## Table of calculated distance to the site's neighbours and change in volume per atom: cadmium-doped crystals

We calculate the distance to the site's neighbours and change in volume per atom of 20 cadmium-doped crystals with r2SCAN, using VASP 6.6.1, and collect the values in the table below.

<table>
<tr><th>crystal</th><th>crystal structure</th><th>defect</th><th>mean distance to neighbours (Å)</th><th>change in volume (%)</th></tr>
<tr><td>Ni3Pb2S2</td><td>R-3m</td><td>Cd-doped, cell of 28 atoms</td><td>2.8391</td><td>−1.1</td></tr>
<tr><td>LaAlO3</td><td>R-3c</td><td>Cd-doped, cell of 40 atoms</td><td>2.6912</td><td>−0.6</td></tr>
<tr><td>GaInBi2</td><td>R-3m</td><td>Cd-doped, cell of 28 atoms</td><td>3.1043</td><td>−0.4</td></tr>
<tr><td>Ga3In2As5</td><td>R3m</td><td>Cd-doped, cell of 30 atoms</td><td>2.5902</td><td>−0.4</td></tr>
<tr><td>LaIn5Rh</td><td>P4/mmm</td><td>Cd-doped, cell of 28 atoms</td><td>3.3129</td><td>−0.3</td></tr>
<tr><td>MgCuSn</td><td>half-Heusler</td><td>Cd-doped, cell of 24 atoms</td><td>2.6935</td><td>0.6</td></tr>
<tr><td>AlIn2Sb2As</td><td>P3m1</td><td>Cd-doped, cell of 24 atoms</td><td>2.7536</td><td>0.7</td></tr>
<tr><td>Mg2SeS</td><td>R3m</td><td>Cd-doped, cell of 28 atoms</td><td>2.5951</td><td>0.8</td></tr>
<tr><td>AlGa3Sb4</td><td>P-43m</td><td>Cd-doped, cell of 32 atoms</td><td>2.7677</td><td>0.9</td></tr>
<tr><td>SrAlSi</td><td>P-6m2</td><td>Cd-doped, cell of 24 atoms</td><td>2.5320</td><td>1.0</td></tr>
<tr><td>Y2Sc5InN8</td><td>C222</td><td>Cd-doped, cell of 32 atoms</td><td>2.4443</td><td>1.1</td></tr>
<tr><td>NbN</td><td>NiAs type</td><td>Cd-doped, cell of 36 atoms</td><td>2.3335</td><td>1.1</td></tr>
<tr><td>AlGa5Sb2As4</td><td>Cm</td><td>Cd-doped, cell of 24 atoms</td><td>2.6396</td><td>1.3</td></tr>
<tr><td>Ga4PN3</td><td>P3m1</td><td>Cd-doped, cell of 32 atoms</td><td>2.2099</td><td>1.6</td></tr>
<tr><td>AlGa4InP6</td><td>R3</td><td>Cd-doped, cell of 24 atoms</td><td>2.5204</td><td>1.7</td></tr>
<tr><td>ZnTe</td><td>P6_422</td><td>Cd-doped, cell of 24 atoms</td><td>2.8325</td><td>1.7</td></tr>
<tr><td>ZnS</td><td>zinc blende</td><td>Cd-doped, cell of 32 atoms</td><td>2.5066</td><td>1.9</td></tr>
<tr><td>CuBS2</td><td>I-42d</td><td>Cd-doped, cell of 40 atoms</td><td>2.4651</td><td>1.9</td></tr>
<tr><td>GaN</td><td>zinc blende</td><td>Cd-doped, cell of 32 atoms</td><td>2.1815</td><td>2.2</td></tr>
<tr><td>BPO4</td><td>I-4</td><td>Cd-doped, cell of 30 atoms</td><td>2.1106</td><td>15.9</td></tr>
</table>

The change in volume per atom ranges from −1.1 % for Cd-doped Ni3Pb2S2 to 15.9 % for Cd-doped BPO4. A larger distance to the site's neighbours tends to go with a smaller change in volume per atom in this table. Cd-doped ZnTe departs from this tendency: its distance to the site's neighbours is larger than that of Cd-doped Ga3In2As5 (2.8325 Å against 2.5902 Å), yet its change in volume per atom is larger (1.7 % against −0.4 %). The comparison of Cd-doped AlGa4InP6 with Cd-doped NbN gives another counterexample. Although Cd-doped AlGa4InP6 has the larger distance to the site's neighbours of the two (2.5204 Å against 2.3335 Å), its change in volume per atom is larger than that of Cd-doped NbN, at 1.7 % against 1.1 %. Among the 3 crystals that contain phosphorus, the mean change in volume per atom is 6.4 %, against 0.7 % for all other entries.